I ran PBE calculations in GPAW for 13 hafnium vacancies. The table gives their outward shift of the neighbours and maximum shift of a host atom.

| crystal | crystal structure | defect | mean outward shift of neighbours (Å) | max. shift of a host atom (Å) |
|---|---|---|---|---|
| HfTiO4 | P2_1/m | Hf vacancy, cell of 23 atoms | 0.264 | 0.5 |
| HfMoC | Pnma | Hf vacancy, cell of 23 atoms | −0.022 | 0.1 |
| HfSeS | – | Hf vacancy (next to 4 S and 2 Se), sheet, cell of 35 atoms | 0.043 | 0.2 |
| Hf2GeSnO8 | Cmm2 | Hf vacancy (site 2 of 2), cell of 23 atoms | 0.118 | 0.2 |
| Hf3TiC4 | R-3m | Hf vacancy (site 1 of 2), cell of 31 atoms | 0.079 | 0.1 |
| HfTiS4 | Pc | Hf vacancy, cell of 23 atoms | 0.153 | 0.8 |
| Hf5Ga3 | P6_3/mcm | Hf vacancy (15-fold site), cell of 31 atoms | −0.011 | 0.3 |
| HfSnTe4 | I-4 | Hf vacancy, −1.2% biaxial strain in the (001) plane, cell of 29 atoms | −0.752 | 1.0 |
| HfN | rock salt | Hf vacancy, cell of 31 atoms | 0.054 | 0.1 |
| Hf2SiSnO8 | I-4m2 | Hf vacancy (8-fold site), cell of 23 atoms | 0.282 | 0.4 |
| Hf2S | P6_3/mmc | Hf vacancy, cell of 23 atoms | 0.005 | 0.1 |
| HfSiC2 | R3m | Hf vacancy, cell of 27 atoms | 0.005 | 0.2 |
| HfZn2 | cubic Laves | Hf vacancy, cell of 23 atoms | −0.023 | 0.2 |

Sorting by maximum shift of a host atom doesn't bring the outward shift of the neighbours into any clear order.